We report the volume per atom and density of 9 crystals that contain nickel. All values were obtained from optB88-vdW calculations performed with SIESTA 5.4.2.

```
crystal	structure	volume per atom (Å³)	density (g/cm³)
Co4NiSi10	C2/m	13.2	4.83
Ni2SiGe	Pmn2_1	13.2	6.86
TiVNiGe	Pmn2_1	13.9	6.90
Zr2Ni	I4/mcm	18.2	7.35
LuGa2Ni2C	I4/mmm	15.0	8.19
Ni3PtSi2Ge2	Pm	14.1	8.43
Ni2Pd4GeSn2	Pm	16.2	9.71
NiPtGe2	Pmn2_1	15.7	10.56
NiPdPt2Ge4	Pm	16.4	10.71
```

A higher density is, for the most part, accompanied by a larger volume per atom. This tendency is not without exceptions. Although NiPtGe2 has the higher density (10.56 g/cm³ against 7.35 g/cm³ for Zr2Ni), its volume per atom of 15.7 Å³ is smaller than that of Zr2Ni, 18.2 Å³. The density equals the mean atomic mass divided by the volume per atom. With the mass in u and the volume in Å³, multiplication by 1.6605 gives the density in g/cm³. For the 3 entries that contain silicon, the mean volume per atom amounts to 13.5 Å³, as against 15.9 Å³ for the rest.

Calculations of this kind do not establish whether all of these crystals can be synthesised, and some of them exist only as hypothetical structures.